# Elastic constant C33, elastic constant C12 and minimum optical phonon frequency of crystals that contain zinc

Here we look at 9 crystals that contain zinc. For each one, the elastic constant C33, elastic constant C12 and minimum optical phonon frequency were computed with PET-OMat-S, using UPET 0.3.1, and the results are collected in the table.

\begin{tabular}{lrrr}
\hline
crystal & C33 (GPa) & C12 (GPa) & min. optical phonon at Γ (cm⁻¹) \\
\hline
Zn3TeS2 (I-4m2) & 78.48 & 22.31 & 55.4 \\
Cs2ZrZn3F12 (R-3m) & 56.42 & 32.07 & 28.2 \\
Zn3Cd2SeS4 (R3m) & 114.89 & 41.93 & 27.9 \\
Zn4TeSe2S (P3m1) & 108.29 & 38.97 & 34.7 \\
ZnNiC2O6 (R-3) & 155.14 & 91.95 & 162.8 \\
Mg3Zn2O5 (R-3m) & 302.46 & 92.32 & 87.4 \\
Zn5CuO6 (P3m1) & 194.79 & 103.05 & 46.2 \\
LiLu2ZnIn2 (P-6m2) & 75.39 & 30.84 & -34.4 \\
LiGd2ZnIn2 (P-6m2) & 49.62 & 27.76 & -37.2 \\
\hline
\end{tabular}

- There is a tendency here, though not a strict law. A higher minimum optical phonon frequency generally goes with a higher elastic constant C33.
- Not every pair follows this rule. Zn3TeS2 has a higher minimum optical phonon frequency than Zn3Cd2SeS4 (55.4 cm⁻¹ against 27.9 cm⁻¹), yet its elastic constant C33 is lower: 78.48 GPa against 114.89 GPa.
- Of all the crystals listed, ZnNiC2O6 has the highest minimum optical phonon frequency and LiGd2ZnIn2 the lowest minimum optical phonon frequency, with 162.8 cm⁻¹ and -37.2 cm⁻¹.
- Splitting the table helps here. Crystals that contain oxygen, 3 in all, average 98.8 cm⁻¹ in minimum optical phonon frequency, and the rest average 12.4 cm⁻¹.

When you read this table, keep in mind that any phonon frequency listed as negative is really an imaginary frequency. If one appears, the structure is not stable in the form given here.